### Crystals of the CdI2 type: lattice parameter c, Young's modulus, Debye temperature and volume per atom

What follows is a table of 7 crystals of the CdI2 type. The lattice parameter c, Young's modulus, Debye temperature and volume per atom in it were calculated at the PET-OMAD-S level with UPET.

| crystal | c (Å) | Young's modulus (GPa) | elastic Debye temperature (K) | volume per atom (Å³) |
|---|---|---|---|---|
| CaSi2 | 4.78 | 69.5 | 390 | 20.676 |
| SrSi2 | 5.00 | 78.8 | 349 | 22.589 |
| BaSi2 | 5.22 | 83.2 | 316 | 24.576 |
| Ta2Nb | 2.86 | 86.0 | 189 | 17.647 |
| V2B | 4.50 | 151.5 | 472 | 11.092 |
| W2C | 4.65 | 305.8 | 375 | 12.357 |
| PtRu2 | 6.65 | 397.1 | 432 | 13.906 |

In this set, BaSi2 has the largest volume per atom, 24.576 Å³, and V2B the smallest, 11.092 Å³. As a rough rule, crystals with a larger volume per atom here tend to have a lower Young's modulus, though not in every case. Compare BaSi2 with CaSi2. Although BaSi2 has the larger volume per atom, 24.576 Å³ against 20.676 Å³, its Young's modulus of 83.2 GPa is higher than that of CaSi2, 69.5 GPa. In CaSi2 20.676 Å³, SrSi2 22.589 Å³, BaSi2 24.576 Å³, one element is replaced by heavier members of the same group, and each step gives a larger value of the volume per atom.